This report covers 13 films that contain sulfur. For each of them I calculated the electron affinity, minimum direct gap and ionisation energy with PBEsol in VASP, and the table gives the values.

```
crystal            crystal structure                    film  electron affinity (eV)  minimum direct gap (eV)  ionisation energy (eV)
Zn5TeSe2S2(11-20)                R3m                   7.9 Å                    3.61                    1.954                    5.56
Ga4Se5S(010)                       –  12 Å, S at the surface                    4.18                    1.363                    5.45
Zn3Hg2SeS4(11-20)                  –  8 Å, Se at the surface                    4.29                    1.481                    5.77
MgS2(11-20)                     R-3m                   7.9 Å                    4.06                    1.296                    5.22
CdHgTeS(11-20)                   R3m                   8.7 Å                    4.46                    0.917                    5.38
HgS(110)                 zinc blende                   4.2 Å                    4.32                    1.212                    5.53
AgGaS2(110)                    I-42d                  12.0 Å                    4.36                    1.617                    5.97
Sn3S2O4(001)                       –   8 Å, S at the surface                    5.75                    0.827                    6.58
SrS(110)                           –  8 Å, Sr at the surface                    1.94                    2.305                    4.21
Pb5Se3S2(100)                 I4/mmm                   8.5 Å                    3.60                    1.125                    4.62
Sn2SeS3(110)                    Imm2                  10.5 Å                    5.21                    0.652                    5.86
Ag3PS4(100)                   Pmn2_1                   7.5 Å                    3.62                    2.118                    5.72
BaZrS3(100)                     Pnma                  10.6 Å                    4.88                    0.935                    5.82
```

Of the crystals in the table, SrS(110) has the largest minimum direct gap (2.305 eV) and Sn2SeS3(110) the smallest minimum direct gap (0.652 eV). Broadly, a crystal with a larger electron affinity has a smaller minimum direct gap in these results. The trend fails for AgGaS2(110) and Pb5Se3S2(100). AgGaS2(110) leads in electron affinity, 4.36 eV to 3.60 eV, and yet its minimum direct gap of 1.617 eV is larger than the 1.125 eV of Pb5Se3S2(100). Zn5TeSe2S2(11-20) and Pb5Se3S2(100) have nearly the same electron affinity (3.61 eV and 3.60 eV), yet their minimum direct gap differs clearly, at 1.954 eV against 1.125 eV.